In this section we look at 13 crystals that contain yttrium, whose density and volume per atom were calculated with PET-OMAD-S in UPET and are given in the table below. Unlike the other columns, the mean atomic mass is not calculated but simply read off from the formula.

| crystal | mean atomic mass (u) | density (g/cm³) | volume per atom (Å³) |
|---|---|---|---|
| YSc5InN7 (Cm) | 37.6 | 5.30 | 11.794 |
| Y2Sc3N5 (R-3m) | 38.3 | 5.13 | 12.377 |
| Y3CF5 (P-62m) | 41.5 | 4.86 | 14.193 |
| LaYNb2O8 (C2) | 45.1 | 5.78 | 12.967 |
| Y2O3 (Ia-3) | 45.2 | 5.12 | 14.636 |
| YN (WC type) | 51.5 | 5.95 | 14.372 |
| YScCu2 (Heusler) | 65.2 | 5.90 | 18.351 |
| Y5Si3 (P6_3/mcm) | 66.1 | 4.60 | 23.857 |
| NaYAsBr (R3m) | 66.7 | 4.18 | 26.460 |
| YZn (rock salt) | 77.1 | 5.18 | 24.730 |
| Y4BiAs3 (Pm-3m) | 98.7 | 6.42 | 25.534 |
| Y2CuIr (P4/mmm) | 108.4 | 9.18 | 19.602 |
| LaY (P4/mmm) | 113.9 | 5.81 | 32.566 |

On the whole, crystals with a higher mean atomic mass also tend to have a larger volume per atom, although the trend is not without exceptions. The tendency does not hold for Y2CuIr and NaYAsBr. With a higher mean atomic mass (108.4 u against 66.7 u), Y2CuIr still has a smaller volume per atom (19.602 Å³ against 26.460 Å³). The volume per atom is largest for LaY, where it reaches 32.566 Å³, and smallest for YSc5InN7, where it comes to 11.794 Å³.